**Calculated density and density of states near the Fermi level of crystals that contain manganese**

Calculated values of the density and density of states near the Fermi level are given below for 11 crystals that contain manganese. They were obtained with PBEsol, using the unnamed code.

| crystal | structure | density (g/cm³) | DOS within 0.2 eV of the Fermi level (states/eV per atom) |
|---|---|---|---|
| VMnO3 | R3c | 5.7 | 0.268 |
| MnCo | Pmmn | 9.4 | 1.528 |
| MnW | R-3m | 14.6 | 1.257 |
| MnCu2N2 | P-3m1 | 7.4 | 0.280 |
| BaMn2Si2 | I4/mmm | 5.2 | 0.769 |
| MnCo | WC type | 9.4 | 1.289 |
| MnReGe2 | P2_1 | 11.7 | 0.583 |
| Mn4FeCo3 | P4/mmm | 8.6 | 0.965 |
| ThMn2Ge2 | I4/mmm | 9.5 | 0.521 |
| Mn3AlIr4 | Im-3m | 14.8 | 0.650 |
| MnCo2Ni2 | R-3m | 9.4 | 1.629 |

The density ranges from 5.2 g/cm³ for BaMn2Si2 to 14.8 g/cm³ for Mn3AlIr4. The density and the density of states near the Fermi level do not appear to be related in any clear way for the crystals listed here. For MnW and Mn3AlIr4 the density is practically the same, 14.6 g/cm³ against 14.8 g/cm³. The density of states near the Fermi level, however, is 1.257 states/eV per atom in the one case and 0.650 states/eV per atom in the other.